Table of calculated basal-plane lattice thermal conductivity at 300 K and elastic constant C11 for crystals that contain indium

Listed below are the basal-plane lattice thermal conductivity at 300 K and elastic constant C11 of 14 crystals that contain indium, as calculated with PET-OMAD-S+D3(BJ) using UPET.

```json
[
  {"crystal": "AlGaIn4N6", "structure": "P3m1", "basal-plane lattice thermal conductivity at 300 K (W/(m K))": 57.02, "C11 (GPa)": 230.8},
  {"crystal": "AlInO3", "structure": "R3m", "basal-plane lattice thermal conductivity at 300 K (W/(m K))": 32.40, "C11 (GPa)": 303.2},
  {"crystal": "AlGaIn4P6", "structure": "P3m1", "basal-plane lattice thermal conductivity at 300 K (W/(m K))": 26.47, "C11 (GPa)": 118.1},
  {"crystal": "Sc2Al3InN6", "structure": "P-3m1", "basal-plane lattice thermal conductivity at 300 K (W/(m K))": 16.51, "C11 (GPa)": 453.2},
  {"crystal": "YSc2In2N5", "structure": "R3m", "basal-plane lattice thermal conductivity at 300 K (W/(m K))": 11.71, "C11 (GPa)": 357.3},
  {"crystal": "Y3Sc2InN6", "structure": "P-3m1", "basal-plane lattice thermal conductivity at 300 K (W/(m K))": 11.61, "C11 (GPa)": 351.5},
  {"crystal": "ScInN2", "structure": "I4_1/amd", "basal-plane lattice thermal conductivity at 300 K (W/(m K))": 11.26, "C11 (GPa)": 325.7},
  {"crystal": "AlGaIn4As6", "structure": "P3m1", "basal-plane lattice thermal conductivity at 300 K (W/(m K))": 10.85, "C11 (GPa)": 100.5},
  {"crystal": "Sc2AlIn2N5", "structure": "R3m", "basal-plane lattice thermal conductivity at 300 K (W/(m K))": 9.97, "C11 (GPa)": 387.0},
  {"crystal": "Al2InSb2As", "structure": "I-4m2", "basal-plane lattice thermal conductivity at 300 K (W/(m K))": 9.85, "C11 (GPa)": 94.3},
  {"crystal": "YInN2", "structure": "I4_1/amd", "basal-plane lattice thermal conductivity at 300 K (W/(m K))": 8.55, "C11 (GPa)": 291.6},
  {"crystal": "Sc2Ga3InN6", "structure": "P-3m1", "basal-plane lattice thermal conductivity at 300 K (W/(m K))": 8.29, "C11 (GPa)": 414.6},
  {"crystal": "Sc2GaIn2N5", "structure": "R3m", "basal-plane lattice thermal conductivity at 300 K (W/(m K))": 7.57, "C11 (GPa)": 360.7},
  {"crystal": "LuInN2", "structure": "I4_1/amd", "basal-plane lattice thermal conductivity at 300 K (W/(m K))": 5.67, "C11 (GPa)": 309.5}
]
```

The elastic constant C11 does not follow the basal-plane lattice thermal conductivity at 300 K in any clear way for these crystals. Averaged over the 10 crystals that contain nitrogen, the elastic constant C11 is 348.2 GPa. For the other crystals, the average is 154.0 GPa.